**Computed density of states near the Fermi level, mean nearest-neighbour distance and elastic constant C44 of elemental crystals**

This entry collects the density of states near the Fermi level, mean nearest-neighbour distance and elastic constant C44 of 7 elemental crystals. All values come from rev-vdW-DF2 calculations run in VASP 6.6.1.

```
crystal  structure  DOS within 0.2 eV of the Fermi level (states/eV per atom)  mean nearest-neighbour distance (Å)  C44 (GPa)
Mn             bcc                                                        2.1                                 2.40      132.3
Fe             bcc                                                        1.0                                 2.43      114.1
W              bcc                                                        0.5                                 2.74      141.7
Ag             bcc                                                        0.3                                 2.82       60.8
Ag             fcc                                                        0.3                                 2.90       47.4
Sn         diamond                                                        0.1                                 2.86       26.1
Be             hcp                                                        0.1                                 2.21      165.5
```

The highest elastic constant C44 in the set belongs to Be (165.5 GPa), and the lowest belongs to Sn (26.1 GPa). On the whole, the elastic constant C44 runs against the mean nearest-neighbour distance. Where the mean nearest-neighbour distance is larger, the elastic constant C44 is usually lower. Not every pair follows it, however. For W the mean nearest-neighbour distance is 2.74 Å and for Mn it is 2.40 Å, so W has the larger mean nearest-neighbour distance, but its elastic constant C44 of 141.7 GPa is higher than the 132.3 GPa found for Mn.